A table of band gap on the k-point mesh and maximum atomic spin moment for crystals that contain cobalt

This table collects calculated band gap on the k-point mesh and maximum atomic spin moment for 13 crystals that contain cobalt, obtained with PBE+U in VASP. A gap below 0.1 eV counts as zero.

```
crystal,structure,gap on the k-point mesh (eV),max. spin moment of an atom (μB)
Rb2MgCoF6,P4/mmm,3.1,2.77
Ba3CoPtO6,C2/c,2.3,2.69
Na4CoAuO5,Cmcm,2.0,2.97
Cr3CoO6,Pc,1.8,2.94
GaCoAgF6,P321,1.6,2.81
CoBi2O4,P4_2/mbc,1.6,2.71
Zn2Co2OF6,I4_1/amd,1.6,2.78
KCoF4,Amm2,1.5,3.27
CoNiSnO4,Imma,1.1,2.70
LaCo7O12,Im-3,0.8,1.96
Gd4CoCuO8,Cmmm,0.6,6.85
LaCo2Bi2O7,Cmc2_1,0.0,2.44
GdIn4Co9,I4/mcm,0.0,6.99
```

No clear connection between the maximum atomic spin moment and the band gap on the k-point mesh can be seen in this table.